# Gap between filled and empty levels and maximum atomic spin moment of antimony-doped crystals

This table covers 16 antimony-doped crystals. Its columns give the gap between filled and empty levels and maximum atomic spin moment, computed with PBE using SIESTA 5.4.2. One point on the geometry. The structures come from an earlier relaxation with PBEsol.

| crystal | crystal structure | defect | gap between filled and empty levels (eV) | max. spin moment of an atom (μB) |
|---|---|---|---|---|
| MgTe | wurtzite | Sb-doped, cell of 36 atoms | 0.00 | 0.5 |
| Mg3Al2O6 | R3m | Sb-doped, cell of 44 atoms | 0.00 | 0.4 |
| InCo3SnS2 | R-3m | Sb-doped, cell of 28 atoms | 0.00 | 0.1 |
| CdTe | zinc blende | Sb-doped, cell of 32 atoms | 0.00 | 0.3 |
| CaGeN2 | I-42d | Sb-doped, cell of 32 atoms | 0.00 | 0.1 |
| Zn6TeSeS4 | P3m1 | Sb-doped, cell of 36 atoms | 0.00 | 0.5 |
| ScInSi2O7 | C2 | Sb-doped, cell of 33 atoms | 0.09 | 0.3 |
| GeSe2 | Fdd2 | Sb-doped, cell of 36 atoms | 0.11 | 0.3 |
| CrGeTe3 | – | Sb-doped, sheet, cell of 30 atoms | 0.13 | 3.0 |
| Na2GeO3 | Cmc2_1 | Sb-doped, cell of 36 atoms | 0.16 | 0.3 |
| Hg3Te2Br2 | I2_13 | Sb-doped, cell of 28 atoms | 0.18 | 0.4 |
| Si3N4 | P6_3/m | Sb-doped, cell of 42 atoms | 0.21 | 0.3 |
| LuScSi2O7 | C2 | Sb-doped, cell of 44 atoms | 0.33 | 0.3 |
| Ga2CdS4 | I-4 | Sb-doped, cell of 35 atoms | 0.38 | 0.5 |
| Si3GeO8 | C2 | Sb-doped, cell of 24 atoms | 0.61 | 0.3 |
| SiO2 | Fddd | Sb-doped, cell of 36 atoms | 0.73 | 0.4 |

5 of the crystals contain silicon. Their average gap between filled and empty levels comes to 0.39 eV. The other crystals average 0.09 eV. Sorting by maximum atomic spin moment does not sort the gap between filled and empty levels. The two look unrelated in this set of crystals.